A table of effective hole mass, mean nearest-neighbour distance and band gap for crystals of three elements

Each row of the table below is one of 11 crystals of three elements. The columns give the effective hole mass, mean nearest-neighbour distance and band gap, which we calculated with LAK in VASP 6.6.1.

| crystal | structure | hole mass (mₑ) | mean nearest-neighbour distance (Å) | band gap (eV) |
|---|---|---|---|---|
| Ti3GeO8 | P2 | 1.6 | 1.904 | 2.6 |
| Li8HfO6 | R-3 | 1.4 | 1.933 | 6.3 |
| AlInO3 | R3c | 2.8 | 1.939 | 3.2 |
| LuGaO3 | P6_3/mmc | 1.2 | 2.004 | 3.1 |
| LuScO3 | R3m | 1.0 | 2.108 | 3.5 |
| YScN2 | P4/mmm | 0.4 | 2.376 | 0.7 |
| AlIn3P4 | Pm | 0.3 | 2.482 | 1.9 |
| TaRuP | half-Heusler | 0.6 | 2.544 | 1.0 |
| Zn2TeSe | R3m | 0.3 | 2.545 | 1.2 |
| CsPt2Se3 | R-3m | 1.2 | 2.687 | 1.3 |
| CsPt2Te3 | R-3m | 0.8 | 2.834 | 0.8 |

- The largest band gap in the table belonged to Li8HfO6, with 6.3 eV, and the smallest to YScN2, with 0.7 eV.
- The mean nearest-neighbour distance and the band gap tended to move in opposite directions. Crystals whose mean nearest-neighbour distance was larger mostly had a band gap that was smaller.
- The trend did not hold for every pair. CsPt2Se3 had the larger mean nearest-neighbour distance (2.687 Å against 2.376 Å), yet its band gap (1.3 eV) was larger than that of YScN2 (0.7 eV).
- The mean band gap was 3.7 eV for the 5 crystals that contain oxygen and 1.1 eV for all the others.
- The mean nearest-neighbour distance alone did not fix the band gap. For example, Li8HfO6 (1.933 Å) and AlInO3 (1.939 Å) were very close in mean nearest-neighbour distance, but their band gap values, 6.3 eV and 3.2 eV, were clearly apart.